Point defects in crystals that contain silicon compared by change in volume per atom and distance to the site's neighbours

None of the values in this table are measured. The change in volume per atom and distance to the site's neighbours of these 12 point defects in crystals that contain silicon come from r2SCAN calculations carried out in the unnamed plane-wave code.

| crystal | crystal structure | defect | change in volume (%) | mean distance to neighbours (Å) |
|---|---|---|---|---|
| SiC | R3m | 3.12% Cu | 0.42 | 2.00 |
| WSiGe | Cmmm | 12.5% Sn | 2.10 | 2.74 |
| Cr3Si | Pm-3n | Cu-doped, cell of 32 atoms | 0.41 | 2.62 |
| HfTiSi4 | C2/m | 4.17% Al | 0.37 | 2.69 |
| BaSi2 | Pnma | F-doped, cell of 24 atoms | 0.16 | 2.58 |
| SiSn | wurtzite | Co-doped, cell of 36 atoms | -0.33 | 2.54 |
| Sc2AlSi2 | P4/mbm | Tl-doped, cell of 30 atoms | 1.59 | 2.75 |
| Si3C5 | P-43m | Al-doped, cell of 64 atoms | 2.54 | 1.86 |
| Ag2HgSiTe2Se2 | C2 | Cu-doped, cell of 32 atoms | -2.10 | 2.56 |
| Ni2PtIrSi4 | Pm | Ag-doped, cell of 32 atoms | 2.00 | 2.67 |
| Y5Si3 | P6_3/mcm | As-doped, cell of 32 atoms | -0.29 | 3.23 |
| Si4Ge2C | Cm | Mg-doped, cell of 28 atoms | 1.19 | 2.11 |

If you look for a link between distance to the site's neighbours and change in volume per atom in these data, you will not find a clear one. It helps to group the crystals. Those that contain carbon, 3 in all, have a mean distance to the site's neighbours of 1.99 Å, while the others come to 2.71 Å.